**The ionisation energy and band gap of films that contain indium**

Calculations with optB88-vdW in SIESTA 5.4.2 provided the ionisation energy and band gap of 8 films that contain indium, which are listed in the table below. The structures were taken from an earlier relaxation with PBEsol.

\begin{tabular}{lrrrr}
\hline
crystal & crystal structure & film & ionisation energy (eV) & band gap (eV) \\
\hline
VInC2(10-10) & P6\_3mc & 5.9 Å & 4.930 & 0.25 \\
AlGa2In2P5(010) & Imm2 & 6.0 Å & 5.266 & 0.28 \\
InN(110) & zinc blende & 8.8 Å & 5.331 & 0.49 \\
InAgO2(11-20) & R-3m & 4.9 Å & 5.295 & 0.69 \\
Ga2InP3(010) & Imm2 & 17.7 Å & 5.269 & 0.88 \\
AlGa3In2N6(10-10) & P31m & 9.9 Å & 5.547 & 1.29 \\
AlInO3(11-20) & R3c & 5.2 Å & 6.680 & 1.67 \\
InBiS3(010) & P2\_1/m & 7.7 Å & 5.743 & 1.75 \\
\hline
\end{tabular}

The band gap ranges from 0.25 eV for VInC2(10-10) to 1.75 eV for InBiS3(010). The band gap and the ionisation energy tend to rise together: where the band gap is larger, the ionisation energy is mostly higher too. The trend does not hold for Ga2InP3(010) and InN(110). Although the band gap of Ga2InP3(010) is larger, at 0.88 eV compared with 0.49 eV, its ionisation energy is lower: 5.269 eV against 5.331 eV.